The table below gives the minimum direct gap, electron affinity and ionisation energy of 9 films that contain indium, as calculated with HSE06 in VASP 6.6.1. Before these calculations, the structures were relaxed with a different method, LDA.

```
crystal         crystal structure                    film  minimum direct gap (eV)  electron affinity (eV)  ionisation energy (eV)
InN(10-10)               wurtzite                   9.1 Å                      1.0                    4.53                   5.568
ScIn3Te4(100)                   –  8 Å, Te at the surface                      1.1                    4.31                   5.252
InSb(110)             zinc blende                  13.7 Å                      1.3                    3.62                   4.880
ScInN2(110)                P4/mmm                   6.8 Å                      1.6                    3.31                   4.068
In3SbAsP(100)                Imm2                   4.3 Å                      1.8                    3.34                   5.109
InAlN2(110)                 I-42d                   4.9 Å                      1.9                    3.85                   5.727
ScInCu2O4(010)               C2/m                   8.1 Å                      1.9                    3.00                   4.947
InTlSe2(101)               I4/mcm                   7.6 Å                      2.1                    3.36                   5.183
Sc2InN3(11-20)               P3m1                   6.9 Å                      2.3                    2.39                   4.681
```

Taken as a whole, the table shows a higher ionisation energy for crystals whose electron affinity is larger. The tendency does not hold for InSb(110) and In3SbAsP(100). With an electron affinity of 3.62 eV, InSb(110) lies above In3SbAsP(100) at 3.34 eV, yet the ionisation energy of InSb(110) is lower, with 4.880 eV against 5.109 eV. With respect to electron affinity, ScInN2(110) and InTlSe2(101) are almost alike, at 3.31 eV and 3.36 eV. With respect to ionisation energy, they are not: 4.068 eV against 5.183 eV. Of the crystals in the table, InN(10-10) has the largest electron affinity, at 4.53 eV, and Sc2InN3(11-20) the smallest, at 2.39 eV.